Calculated values of band gaps for crystals of two elements

The following table reports calculated band gaps for 13 crystals of two elements, obtained with PBE0 in PySCF. The crystal structures used in these calculations had been relaxed beforehand with PBE. Unlike the other columns, the mean atomic mass does not result from the calculations and is obtained from the formula alone.

\begin{tabular}{lrr}
\hline
crystal & mean atomic mass (u) & band gap (eV) \\
\hline
TeSe5 (C2) & 87.08 & 2.07 \\
TlBr (CsCl type) & 142.14 & 3.30 \\
SiGe (zinc blende) & 50.36 & 1.80 \\
AgCl (CsCl type) & 71.66 & 2.28 \\
LaBr3 (P6\_3/m) & 94.66 & 5.34 \\
CdS (wurtzite) & 72.23 & 2.62 \\
Si3Sn5 (P-43m) & 84.73 & 0.88 \\
SrS (rock salt) & 59.84 & 4.73 \\
Si3Sn (P-4m2) & 50.74 & 1.57 \\
Si7Sn (P-43m) & 39.41 & 1.54 \\
Si7Ge (P-43m) & 33.65 & 1.87 \\
CsBr (CsCl type) & 106.41 & 6.18 \\
Si5C3 (P-43m) & 22.06 & 0.00 \\
\hline
\end{tabular}

With a band gap of 6.18 eV, CsBr stands at the upper end of the range, while Si5C3, at 0.00 eV, marks the lower end. A larger band gap is, for most of the crystals, accompanied by a higher mean atomic mass.

For SrS and TeSe5 the trend is reversed: SrS has the larger band gap of the two (4.73 eV against 2.07 eV), while its mean atomic mass is lower (59.84 u against 87.08 u). A mean band gap of 4.94 eV is found for the 3 crystals that contain bromine, and one of 1.94 eV for all others.